# Calculated maximum zone-centre phonon frequency without LO shift, birefringence and static permittivity for crystals that contain sulfur

PBE calculations in the unnamed code gave the maximum zone-centre phonon frequency without LO shift, birefringence and static permittivity listed here for 8 crystals that contain sulfur.

```
crystal  structure  max. phonon at Γ, no LO shift (cm⁻¹)  birefringence, extraordinary less ordinary index  static relative permittivity
Ga2CdS4        I-4                                 340.7                                            0.0027                            10
MgZn4S5        R3m                                 381.3                                           -0.0194                             9
VCu3S4       P-43m                                 436.4                                            0.0000                             7
MgS         P6_3mc                                 408.6                                            0.0060                             7
MgS           P3m1                                 408.3                                            0.0057                             7
KYS2          R-3m                                 264.0                                           -0.2831                            12
ZnS       wurtzite                                 321.3                                            0.0247                             9
ZnS           P3m1                                 326.0                                            0.0062                             9
```

On the whole, a higher maximum zone-centre phonon frequency without LO shift went with a lower static permittivity in this table. The comparison of Ga2CdS4 with ZnS (wurtzite) ran the other way. With 340.7 cm⁻¹ against 321.3 cm⁻¹, Ga2CdS4 had the higher maximum zone-centre phonon frequency without LO shift, yet its static permittivity of 10 was higher than the 9 of ZnS (wurtzite).

Of the crystals listed, 3 contain magnesium. Their mean maximum zone-centre phonon frequency without LO shift was 399.4 cm⁻¹, that of the others 337.7 cm⁻¹. In maximum zone-centre phonon frequency without LO shift, the table spanned 264.0 cm⁻¹ (KYS2) to 436.4 cm⁻¹ (VCu3S4).